### Calculated work function, surface energy and density of states near the Fermi level of films that contain niobium

For 11 films that contain niobium, the table gives the work function, surface energy and density of states near the Fermi level as calculated with PBEsol in VASP.

```
crystal,crystal structure,film,work function (eV),surface energy (J/m²),DOS within 0.2 eV of the Fermi level (states/eV per atom)
NbMo5(010),Cmmm,6.7 Å,4.807,3.08,0.95
Nb2GaRh(110),Pmmm,4.6 Å,4.705,1.96,1.15
Ta2NbWMo2(010),Cmm2,4.6 Å,4.671,2.86,1.26
TaNbVWO8(010),Imm2,10.2 Å,4.211,1.08,0.53
TaNb3V2C6(100),C2/m,13.8 Å,4.209,3.27,0.46
Ta2Nb2CN3(010),C2/m,7.5 Å,4.182,3.18,0.64
Ta3NbN4(100),Imm2,4.4 Å,4.132,3.43,0.91
TiNb3Al2Ru6(10-10),P-3m1,7.5 Å,4.089,2.95,0.69
NbSbF(11-20),R3m,4.6 Å,3.787,0.55,0.37
NbC(001),rock salt,11.1 Å,3.760,1.71,0.36
Nb2C(100),Pnma,16.3 Å,3.337,3.41,0.55
```

With 4.807 eV, NbMo5(010) has the largest work function of all, while the work function of Nb2C(100), 3.337 eV, is the smallest in the table. A higher density of states near the Fermi level is, for the most part, accompanied by a larger work function. Ta3NbN4(100) and TaNbVWO8(010) depart from this pattern. The density of states near the Fermi level is higher for Ta3NbN4(100) (0.91 states/eV per atom) than for TaNbVWO8(010) (0.53 states/eV per atom), yet the work function of Ta3NbN4(100), at 4.132 eV, is smaller than the 4.211 eV found for TaNbVWO8(010). Likewise, TiNb3Al2Ru6(10-10) has the higher density of states near the Fermi level when compared with TaNb3V2C6(100) (0.69 states/eV per atom against 0.46 states/eV per atom), but the work function of TiNb3Al2Ru6(10-10), 4.089 eV, is smaller than that of TaNb3V2C6(100), 4.209 eV.